Mean nearest-neighbour distance and surface energy of films with (100) faces

This table reports calculated mean nearest-neighbour distance and surface energy for 20 films with (100) faces. The calculations used SevenNet-0 in SevenNet 0.13.0.

\begin{tabular}{lrrrr}
\hline
crystal & crystal structure & film & mean nearest-neighbour distance (Å) & surface energy (J/m²) \\
\hline
SiSn(100) & I-4m2 & 10.7 Å & 2.82 & 0.253 \\
In4CuAg(100) & I422 & 13.8 Å & 2.82 & 0.392 \\
ZrTiO4(100) & Pmn2\_1 & 3.9 Å & 1.86 & 0.416 \\
TiNbO4(100) & Cmmm & 13.2 Å & 1.94 & 0.788 \\
NiPtGe2(100) & Pmn2\_1 & 7.3 Å & 2.40 & 0.863 \\
MnO2(100) & rutile & 11.1 Å & 1.89 & 0.951 \\
SrFe2As2(100) & I4/mmm & 4.0 Å & 2.42 & 0.960 \\
PdSi(100) & Pnma & 13.9 Å & 2.47 & 1.055 \\
LaFe2Si2(100) & I4/mmm & 4.1 Å & 2.30 & 1.412 \\
TiAg(100) & P4/nmm & 8.7 Å & 2.77 & 1.422 \\
TiSi2(100) & Cmcm & 8.9 Å & 2.49 & 1.506 \\
Al2NiPt(100) & Pmn2\_1 & 4.1 Å & 2.48 & 1.654 \\
NiSi(100) & Pnma & 10.2 Å & 2.30 & 1.679 \\
HfTiN(100) & Cmmm & 7.0 Å & 2.13 & 1.715 \\
MnFe6(100) & C2/m & 8.9 Å & 2.40 & 1.722 \\
FeNi3(100) & Pmmn & 6.1 Å & 2.46 & 1.742 \\
TiSi(100) & Pnma & 9.8 Å & 2.46 & 2.016 \\
FeCo4(100) & C2/m & 10.7 Å & 2.45 & 2.174 \\
TaW(100) & Cmmm & 9.7 Å & 2.72 & 3.205 \\
Al4GaN5(100) & C2/m & 16.8 Å & 1.96 & 3.560 \\
\hline
\end{tabular}

In this set, surface energy and mean nearest-neighbour distance do not appear to be related in any clear way. For MnO2(100) and SrFe2As2(100), the surface energy is almost the same (0.951 J/m² versus 0.960 J/m²), whereas the mean nearest-neighbour distance differs distinctly (1.89 Å versus 2.42 Å).